Films that contain oxygen: electron affinity, ionisation energy and minimum direct gap

Each row is one of 14 films that contain oxygen. The columns give electron affinity, ionisation energy and minimum direct gap. Every value was calculated with PBEsol, using the unnamed code.

<table>
<tr><th>crystal</th><th>crystal structure</th><th>film</th><th>electron affinity (eV)</th><th>ionisation energy (eV)</th><th>minimum direct gap (eV)</th></tr>
<tr><td>SrCaO4(100)</td><td>I422</td><td>12.1 Å</td><td>1.353</td><td>3.75</td><td>2.51</td></tr>
<tr><td>SrO2(100)</td><td>–</td><td>10 Å, O at the surface</td><td>1.522</td><td>4.04</td><td>2.54</td></tr>
<tr><td>RbSrCO3F(11-20)</td><td>P-6m2</td><td>10.5 Å</td><td>1.601</td><td>5.35</td><td>3.75</td></tr>
<tr><td>NaHO(010)</td><td>P2_1/m</td><td>5.1 Å</td><td>1.696</td><td>4.24</td><td>2.56</td></tr>
<tr><td>Sr3Al2O6(101)</td><td>I4/mmm</td><td>3.7 Å</td><td>2.218</td><td>4.93</td><td>2.96</td></tr>
<tr><td>LiAlO2(001)</td><td>P4_12_12</td><td>4.7 Å</td><td>2.581</td><td>6.11</td><td>3.53</td></tr>
<tr><td>Sr2SO3(100)</td><td>–</td><td>10 Å, S at the surface</td><td>3.372</td><td>5.19</td><td>1.82</td></tr>
<tr><td>Mg3ZnO4(10-10)</td><td>–</td><td>12 Å, Zn at the surface</td><td>3.687</td><td>5.84</td><td>2.59</td></tr>
<tr><td>SrW2O6(010)</td><td>C2/m</td><td>8.8 Å</td><td>4.341</td><td>5.89</td><td>1.69</td></tr>
<tr><td>TiO2(110)</td><td>–</td><td>12 Å, O at the surface</td><td>4.535</td><td>6.80</td><td>2.27</td></tr>
<tr><td>Pb3O4(100)</td><td>Pbam</td><td>6.8 Å</td><td>4.551</td><td>6.24</td><td>1.84</td></tr>
<tr><td>YGaO3(001)</td><td>C2/m</td><td>12.0 Å</td><td>4.728</td><td>6.58</td><td>1.85</td></tr>
<tr><td>CaRu2O6(11-20)</td><td>P-31m</td><td>10.4 Å</td><td>5.045</td><td>5.27</td><td>0.25</td></tr>
<tr><td>Ga2O3(001)</td><td>C2/m</td><td>5.6 Å</td><td>5.390</td><td>6.82</td><td>1.44</td></tr>
</table>

The highest ionisation energy belongs to Ga2O3(001), at 6.82 eV. The lowest belongs to SrCaO4(100), at 3.75 eV. The trend is positive. A higher ionisation energy usually comes with a larger electron affinity. LiAlO2(001) and CaRu2O6(11-20) form an exception. LiAlO2(001) has a higher ionisation energy (6.11 eV against 5.27 eV). Its electron affinity is smaller all the same (2.581 eV against 5.045 eV). By ionisation energy, RbSrCO3F(11-20) and CaRu2O6(11-20) are almost equal, at 5.35 eV and 5.27 eV. By electron affinity, they are not, at 1.601 eV and 5.045 eV. The 6 crystals that contain strontium have a mean ionisation energy of 4.86 eV. The others average 5.99 eV.